## Table of density, band gap and volume per atom: crystals that contain chlorine

Below are calculated values of the density, band gap and volume per atom for 13 crystals that contain chlorine. The method throughout was PBEsol+D3, run in GPAW. No calculation was needed for the mean atomic mass, which is fixed by the formula. PBEsol+D3 tends to give band gaps below the measured values.

| crystal | structure | density (g/cm³) | mean atomic mass (u) | band gap (eV) | volume per atom (Å³) |
|---|---|---|---|---|---|
| KClF2 | R-3m | 2.72 | 28.1 | 3.3 | 17.2 |
| ZnCl2 | Pnnm | 3.85 | 45.4 | 3.2 | 19.6 |
| AlCl3 | C2/m | 2.60 | 33.3 | 4.9 | 21.3 |
| AlGaCl6 | C2 | 2.97 | 38.7 | 3.6 | 21.6 |
| CuSbCl4 | P2/m | 4.02 | 54.5 | 0.9 | 22.5 |
| BeBrCl | Ima2 | 2.98 | 41.5 | 5.6 | 23.1 |
| CsZnCl3 | cubic perovskite | 4.20 | 60.9 | 1.4 | 24.1 |
| Be2Br3Cl | Cm | 3.35 | 48.9 | 5.3 | 24.2 |
| CaCl2 | Pnnm | 2.34 | 37.0 | 5.4 | 26.3 |
| CsCdCl3 | cubic perovskite | 4.20 | 70.3 | 1.7 | 27.8 |
| Cs2CdPbCl6 | Fm-3m | 4.28 | 79.8 | 2.3 | 31.0 |
| CsPbCl3 | cubic perovskite | 4.26 | 89.3 | 1.7 | 34.8 |
| CsKICl | P4/mmm | 3.12 | 83.6 | 3.9 | 44.4 |

The volume per atom is largest for CsKICl (44.4 Å³) and smallest for KClF2 (17.2 Å³). By and large, the volume per atom rises with the mean atomic mass. Crystals whose mean atomic mass is higher tend to have a volume per atom that is larger. CuSbCl4 goes against this: its mean atomic mass is higher than that of CaCl2 (54.5 u against 37.0 u), yet its volume per atom is smaller (22.5 Å³ against 26.3 Å³). The 5 crystals that contain caesium have a mean volume per atom of 32.4 Å³, against 22.0 Å³ for the others.